# Crystals of space group I-4m2: formation energy, minimum direct gap, density and mean nearest-neighbour distance

The table contains 19 crystals of space group I-4m2 together with their formation energy, minimum direct gap, density and mean nearest-neighbour distance, which were calculated with LDA in Quantum ESPRESSO.

\begin{tabular}{lrrrr}
\hline
crystal & formation energy (eV/atom) & minimum direct gap (eV) & density (g/cm³) & mean nearest-neighbour distance (Å) \\
\hline
Al3AsP2 & -0.553 & 1.72 & 2.900 & 2.3720 \\
Sc2SeS2 & -1.712 & 0.37 & 3.394 & 2.4754 \\
KGaF4 & -2.826 & 5.26 & 3.571 & 1.9186 \\
Al3Sb2P & -0.245 & 0.81 & 3.883 & 2.5162 \\
RbGaF4 & -2.822 & 5.40 & 4.053 & 1.9407 \\
ZrTiO4 & -3.578 & 2.55 & 4.505 & 1.9634 \\
Mg2ZnTe3 & -0.669 & 1.77 & 4.515 & 2.6860 \\
Ga3AsP2 & -0.371 & 1.30 & 4.708 & 2.3542 \\
AlIn2As2P & -0.286 & 0.60 & 4.902 & 2.4888 \\
ZnCd6S7 & -0.697 & 0.98 & 4.946 & 2.4573 \\
ZrGeO4 & -2.795 & 3.54 & 5.182 & 1.9156 \\
In3AsP2 & -0.206 & 0.21 & 5.214 & 2.5412 \\
LiLaSb2O7 & -2.185 & 0.39 & 5.722 & 2.0222 \\
Cd4HgSeS4 & -0.556 & 0.43 & 5.803 & 2.5059 \\
ZnCd2Te3 & -0.343 & 0.73 & 6.031 & 2.6946 \\
ZrHfO4 & -3.844 & 4.30 & 6.716 & 2.0455 \\
TaNbB2O8 & -3.064 & 3.14 & 6.775 & 1.5535 \\
HfGeO4 & -2.857 & 3.59 & 7.281 & 1.9124 \\
Hf2SiSnO8 & -3.133 & 3.60 & 7.519 & 1.8261 \\
\hline
\end{tabular}

I found that a higher formation energy usually went together with a larger mean nearest-neighbour distance. ZrGeO4 and ZrHfO4 went against this. With -2.795 eV/atom, ZrGeO4 had a higher formation energy than ZrHfO4, which had -3.844 eV/atom. Even so, the mean nearest-neighbour distance of ZrGeO4, 1.9156 Å, was smaller than that of ZrHfO4, 2.0455 Å. A second departure from the tendency appeared for AlIn2As2P against Mg2ZnTe3. The higher formation energy belonged to AlIn2As2P (-0.286 eV/atom, compared with -0.669 eV/atom for Mg2ZnTe3), but the mean nearest-neighbour distance we calculated for AlIn2As2P (2.4888 Å) is smaller than that for Mg2ZnTe3 (2.6860 Å). The series Al3AsP2 2.3720 Å, Ga3AsP2 2.3542 Å, In3AsP2 2.5412 Å replaced one element by the member below it in the same group, yet the mean nearest-neighbour distance went up at some steps and down at others. At the top end, the mean nearest-neighbour distance of ZnCd2Te3 was 2.6946 Å. At the bottom end was TaNbB2O8, with a mean nearest-neighbour distance of 1.5535 Å.